### Calculated Debye temperature and Poisson's ratio for crystals that contain nitrogen

For 11 crystals that contain nitrogen, Debye temperature and Poisson's ratio were computed with PBEsol, using VASP, and are collected below. The mean atomic mass is not a calculated result but follows directly from the formula.

```
crystal,structure,mean atomic mass (u),elastic Debye temperature (K),Poisson's ratio
Ti4CN2,I4/mmm,33.1,775.0,0.2596
Zr3HfN4,Cmmm,63.5,616.5,0.2537
ScInN2,Pmmn,46.9,604.7,0.2541
AlIn2N3,Immm,49.8,594.1,0.2498
YScInN3,P2/m,48.5,586.4,0.2541
Sc2GaIn3N6,C2/m,49.0,572.5,0.2675
Al6P5N,P31m,27.6,559.5,0.2856
Y2GaInN4,P2/m,52.3,442.6,0.3352
ZnCdC2N4,P-3m1,32.2,341.6,0.3961
CaCd2C3N6,C2/m,32.1,333.4,0.3858
LiCSN,P6_3mc,16.3,238.2,0.3602
```

As a rule, though with exceptions, the Poisson's ratio is lower in crystals whose Debye temperature is higher. Compared with AlIn2N3, Ti4CN2 has a higher Debye temperature, 775.0 K against 594.1 K, and nevertheless a higher Poisson's ratio, 0.2596 against 0.2498. The highest Poisson's ratio in the table belongs to ZnCdC2N4 (0.3961), the lowest Poisson's ratio to AlIn2N3 (0.2498).

Not all of these crystals are known to be makeable, and calculations like these cannot tell. Some are paper crystals only.